Scope: 13 crystals of space group P4/mmm. Quantities: Poisson's ratio, volume per atom and elastic constant C44. Method: MACE-MPA-0, run in MACE. The column for mean atomic mass follows directly from each formula and involves no calculation of the crystal.

```
crystal    Poisson's ratio  mean atomic mass (u)  volume per atom (Å³)  C44 (GPa)
Y2PN                 0.227                  55.7                 19.03         64
CsMg4As2P            0.228                  51.4                 26.91          7
TiAl2Cu              0.246                  41.3                 14.60        105
Al4CuRu              0.270                  45.4                 16.60         54
ZrHfSiB              0.279                  77.2                 16.86         38
Mn2FeNi              0.290                  56.1                 12.02        130
TaAl5Rh4             0.293                  72.8                 14.13        119
Co4Ni5Mo3            0.307                  68.1                 11.76        110
Co2NiAg              0.309                  71.1                 12.68        105
TiCu2W               0.332                  89.7                 14.28         98
Ta4WMo5              0.354                 138.7                 16.66         64
Ta5CoMo4             0.358                 134.7                 16.40         51
Nb2FeRu              0.401                  85.7                 15.35         54
```

The elastic constant C44 ranges from 7 GPa for CsMg4As2P to 130 GPa for Mn2FeNi. Most crystals with a larger volume per atom show a lower elastic constant C44. The tendency does not hold for Y2PN and Ta5CoMo4. Although Y2PN has the larger volume per atom, 19.03 Å³ against 16.40 Å³, its elastic constant C44 of 64 GPa is higher than the 51 GPa of Ta5CoMo4. Likewise, Ta4WMo5 and Nb2FeRu do not follow the tendency: although the volume per atom of Ta4WMo5 (16.66 Å³) is larger than that of Nb2FeRu (15.35 Å³), the elastic constant C44 of Ta4WMo5 (64 GPa) is higher than that of Nb2FeRu (54 GPa). The 3 crystals that contain nickel have a mean elastic constant C44 of 115 GPa. The others average 65 GPa.